Below are HSE06 values of minimum direct gap and electron affinity for 13 single layers, all calculated with VASP. Lattice parameters and atomic positions were fixed at the values from a PBEsol relaxation.

| crystal | minimum direct gap (eV) | electron affinity (eV) |
|---|---|---|
| Pt3SnSe8 | 2.021 | 4.37 |
| Ge4TeSe3 | 1.143 | 3.20 |
| AsCl3 | 4.102 | 3.96 |
| Sc2CdSe4 | 2.198 | 3.75 |
| FePS3 | 2.503 | 4.06 |
| ZnCdI4 | 3.289 | 3.56 |
| GaCl3 | 5.572 | 3.37 |
| GaN | 3.784 | 2.51 |
| In2Te3 | 1.445 | 3.88 |
| InTe | 2.464 | 3.45 |
| TiSeS | 1.698 | 5.43 |
| CdSe | 2.583 | 4.34 |
| CdHgCl4 | 4.131 | 4.39 |

The values of electron affinity scatter without a clear dependence on minimum direct gap. The electron affinity is largest for TiSeS, at 5.43 eV, and smallest for GaN, at 2.51 eV.